Calculated effective hole mass, volume per atom and density of crystals of four elements

Here we compare 13 crystals of four elements in terms of their effective hole mass, volume per atom and density. The values were computed with PBEsol, using GPAW 26.7.0. It should be kept in mind that the mean atomic mass follows from the formula alone and is not a computed result.

```
crystal      structure  hole mass (mₑ)  volume per atom (Å³)  mean atomic mass (u)  density (g/cm³)
Cd4Te2SeS         Pmm2             0.1                  29.9                 102.0            5.666
CsRbGe2Cl6      P4/mmm             0.1                  28.2                  57.6            3.393
AlGaCu2Te4         I-4             0.2                  26.8                  91.8            5.679
MgZnCd2S4           Cm             0.4                  22.7                  55.3            4.052
Al5InAs2P4          Cm             0.4                  22.0                  43.6            3.287
GaCuSeS     I2_12_12_1             0.2                  20.1                  61.1            5.049
Al2BAsP2         I-4m2             0.3                  18.0                  33.6            3.100
Na2Mg2CS          P4mm             0.9                  17.9                  23.1            2.140
Sr2ZrSnO6         P4/m             1.1                  13.5                  48.1            5.931
Ti4Pb2O9F2        C2/m             2.1                  12.3                  46.3            6.237
ZrHfSiN4    I2_12_12_1             1.0                  12.3                  50.5            6.821
NaTi2BiO6         P4mm             0.5                  12.2                  42.4            5.750
ScInSi2O7           C2             2.2                  11.8                  29.8            4.187
```

There is a general tendency for the effective hole mass to be smaller where the volume per atom is larger. Compare Sr2ZrSnO6 with NaTi2BiO6. Although Sr2ZrSnO6 has the larger volume per atom (13.5 Å³ versus 12.2 Å³), its effective hole mass of 1.1 mₑ is larger than that of NaTi2BiO6, which is 0.5 mₑ.

If we separate out the 4 crystals that contain oxygen, their mean effective hole mass comes to 1.5 mₑ, while the rest average 0.4 mₑ. With a volume per atom of 12.3 Å³ for Ti4Pb2O9F2 and 12.2 Å³ for NaTi2BiO6, the two crystals are close in this respect, but their effective hole mass values of 2.1 mₑ and 0.5 mₑ are clearly apart.

Calculations of this kind do not tell us whether all of these crystals can be made, and some of them exist only on paper.